**Computed values for point defects in crystals that contain gold: change in volume per atom, distance to the site's neighbours and substitution energy**

This table lists the change in volume per atom, distance to the site's neighbours and substitution energy of 10 point defects in crystals that contain gold. All values were calculated with MACE-MPA-0 in MACE.

```
crystal     crystal structure                      defect  change in volume (%)  mean distance to neighbours (Å)  substitution energy (eV)
Sc2Au2GeSn              P-4m2  Mg-doped, cell of 24 atoms                 -0.26                            2.740                      1.18
In2Ag9Au               P4/mmm  Pb-doped, cell of 24 atoms                  1.54                            3.044                      0.55
BeAu                    P2_13  Ga-doped, cell of 32 atoms                 -0.42                            2.616                      0.54
MnAu                CsCl type  Cr-doped, cell of 32 atoms                  0.23                            2.815                      0.48
NaAu2             cubic Laves  Ag-doped, cell of 24 atoms                  0.13                            2.817                      0.29
AuSn                NiAs type  Zn-doped, cell of 32 atoms                 -1.06                            2.810                      0.27
Cs4Au7Sn2                R-3m  Bi-doped, cell of 26 atoms                  1.31                            2.880                      0.19
AuPdSn8                  C222  Bi-doped, cell of 30 atoms                  0.75                            3.081                      0.14
AuSn2                    Pbca  Sb-doped, cell of 24 atoms                  0.15                            2.870                      0.06
CuAu3              Cu3Au type  Li-doped, cell of 32 atoms                  0.16                            2.877                     -1.32
```

The change in volume per atom and the distance to the site's neighbours tend to rise together in this table. A crystal with a larger change in volume per atom will most often have a larger distance to the site's neighbours. A few may break the pattern. Here is a case that breaks the rule. Cr-doped MnAu has a change in volume per atom of 0.23 %, Sb-doped AuSn2 one of 0.15 %. So the change in volume per atom is larger for Cr-doped MnAu. Its distance to the site's neighbours is 2.815 Å, though, and that is smaller than 2.870 Å for Sb-doped AuSn2. Start with the extremes. Pb-doped In2Ag9Au has the largest change in volume per atom in the table, at 1.54 %. Zn-doped AuSn has the smallest, at -1.06 %.

Each defect is neutral. The energy counts atoms as taken from or given to the pure elements.